# Results for crystals of space group C222 that contain silicon: mean nearest-neighbour distance, lattice parameter c, formation energy and density

The mean nearest-neighbour distance, lattice parameter c, formation energy and density of 18 crystals of space group C222 that contain silicon are listed below. They were computed with VASP, using LDA.

<table>
<tr><th>crystal</th><th>mean nearest-neighbour distance (Å)</th><th>c (Å)</th><th>formation energy (eV/atom)</th><th>density (g/cm³)</th></tr>
<tr><td>Hf2TiSi6</td><td>2.59</td><td>6.689</td><td>-0.5903</td><td>7.1</td></tr>
<tr><td>W2MoSi6</td><td>2.55</td><td>6.568</td><td>-0.4320</td><td>8.9</td></tr>
<tr><td>WMo2Si6</td><td>2.54</td><td>6.556</td><td>-0.4945</td><td>7.6</td></tr>
<tr><td>TiNb2Si6</td><td>2.55</td><td>6.539</td><td>-0.6520</td><td>5.3</td></tr>
<tr><td>Ta2NbSi6</td><td>2.56</td><td>6.531</td><td>-0.5891</td><td>8.1</td></tr>
<tr><td>TiTa2Si6</td><td>2.54</td><td>6.523</td><td>-0.6100</td><td>7.6</td></tr>
<tr><td>NbW2Si6</td><td>2.54</td><td>6.510</td><td>-0.4674</td><td>8.6</td></tr>
<tr><td>NbMo2Si6</td><td>2.53</td><td>6.500</td><td>-0.5776</td><td>6.2</td></tr>
<tr><td>TiMo2Si6</td><td>2.50</td><td>6.423</td><td>-0.5972</td><td>5.7</td></tr>
<tr><td>SrLa3Si8</td><td>2.58</td><td>6.056</td><td>-0.6523</td><td>4.8</td></tr>
<tr><td>ZrSi2O6</td><td>1.65</td><td>5.983</td><td>-3.2277</td><td>2.7</td></tr>
<tr><td>HfSi2O6</td><td>1.65</td><td>5.954</td><td>-3.2666</td><td>3.7</td></tr>
<tr><td>Si2SnO6</td><td>1.64</td><td>5.846</td><td>-2.5832</td><td>3.1</td></tr>
<tr><td>Si4Ge6SnPb</td><td>2.45</td><td>5.718</td><td>0.1190</td><td>5.1</td></tr>
<tr><td>Si2GeO6</td><td>1.62</td><td>5.646</td><td>-2.7052</td><td>2.9</td></tr>
<tr><td>HfSi4Ge6Sn</td><td>2.43</td><td>5.528</td><td>0.1657</td><td>5.1</td></tr>
<tr><td>NbSi4Ge6Sn</td><td>2.42</td><td>5.477</td><td>0.2394</td><td>4.6</td></tr>
<tr><td>HfTi3Si8</td><td>2.52</td><td>4.801</td><td>-0.6380</td><td>5.4</td></tr>
</table>

- The mean nearest-neighbour distance is largest for Hf2TiSi6, with 2.59 Å. It is smallest for Si2GeO6, with 1.62 Å.
- The table shows a link between the two properties. A larger mean nearest-neighbour distance mostly comes with a larger lattice parameter c.
- Compare HfTi3Si8 with ZrSi2O6. The mean nearest-neighbour distance is larger for HfTi3Si8 (2.52 Å) than for ZrSi2O6 (1.65 Å). Still, the lattice parameter c of HfTi3Si8 is smaller, at 4.801 Å against 5.983 Å.
- Compare WMo2Si6 with HfTi3Si8. Their values of mean nearest-neighbour distance are close, at 2.54 Å and 2.52 Å. Their values of lattice parameter c are not: 6.556 Å and 4.801 Å.